## Crystals of the Cu3Au type: calculated Fermi velocity, volume per atom, density and density of states near the Fermi level

For 6 crystals of the Cu3Au type, the table reports Fermi velocity, volume per atom, density and density of states near the Fermi level as obtained from calculations with WC. These calculations were carried out in SIESTA.

```json
[
  {"crystal": "ScPd3", "mean Fermi velocity (×10⁵ m/s)": 3.670, "volume per atom (Å³)": 15.367, "density (g/cm³)": 9.8, "DOS within 0.2 eV of the Fermi level (states/eV per atom)": 0.678},
  {"crystal": "Ta3Ag", "mean Fermi velocity (×10⁵ m/s)": 3.738, "volume per atom (Å³)": 17.461, "density (g/cm³)": 15.5, "DOS within 0.2 eV of the Fermi level (states/eV per atom)": 1.173},
  {"crystal": "YPd3", "mean Fermi velocity (×10⁵ m/s)": 4.383, "volume per atom (Å³)": 16.793, "density (g/cm³)": 10.1, "DOS within 0.2 eV of the Fermi level (states/eV per atom)": 0.513},
  {"crystal": "AgMo3", "mean Fermi velocity (×10⁵ m/s)": 6.284, "volume per atom (Å³)": 15.547, "density (g/cm³)": 10.6, "DOS within 0.2 eV of the Fermi level (states/eV per atom)": 0.610},
  {"crystal": "LaPd3", "mean Fermi velocity (×10⁵ m/s)": 7.498, "volume per atom (Å³)": 18.133, "density (g/cm³)": 10.5, "DOS within 0.2 eV of the Fermi level (states/eV per atom)": 0.242},
  {"crystal": "Ag3Bi", "mean Fermi velocity (×10⁵ m/s)": 11.001, "volume per atom (Å³)": 20.000, "density (g/cm³)": 11.1, "DOS within 0.2 eV of the Fermi level (states/eV per atom)": 0.294}
]
```

The data show a tendency for the volume per atom and the Fermi velocity to move together. A crystal with a larger volume per atom mostly has a higher Fermi velocity. Ta3Ag runs against this tendency when compared with AgMo3. Its volume per atom is larger, with 17.461 Å³ as opposed to 15.547 Å³. Its Fermi velocity, however, is lower, with 3.738 ×10⁵ m/s as opposed to 6.284 ×10⁵ m/s. The series ScPd3 15.367 Å³, YPd3 16.793 Å³, LaPd3 18.133 Å³ differs only in one element, taken from successive rows of one group. Along it, the volume per atom increases at each step.